# Summary of band gaps in crystals of space group R3m

The table lists the band gaps of 8 crystals of space group R3m, calculated with evGW0@r2SCAN in VASP. Structural relaxation was done separately, with r2SCAN. No calculation is needed for the mean atomic mass, which the formula fixes.

| crystal | band gap (eV) | mean atomic mass (u) |
|---|---|---|
| AlGa2In2As5 | 0.95 | 77.07 |
| AlGa2In2P5 | 1.95 | 55.09 |
| GaInCdO4 | 2.03 | 51.56 |
| InGaZnO4 | 3.35 | 44.85 |
| ZnS | 3.77 | 48.72 |
| MgGaInO4 | 4.01 | 38.98 |
| MgGa2O4 | 5.15 | 32.54 |
| MgAl2O4 | 7.83 | 20.32 |

Across the table, band gap and mean atomic mass mostly move in opposite directions, a larger band gap usually meaning a lower mean atomic mass. Compare ZnS and InGaZnO4: ZnS has the larger band gap, 3.77 eV against 3.35 eV, yet its mean atomic mass of 48.72 u is higher than the 44.85 u found for InGaZnO4.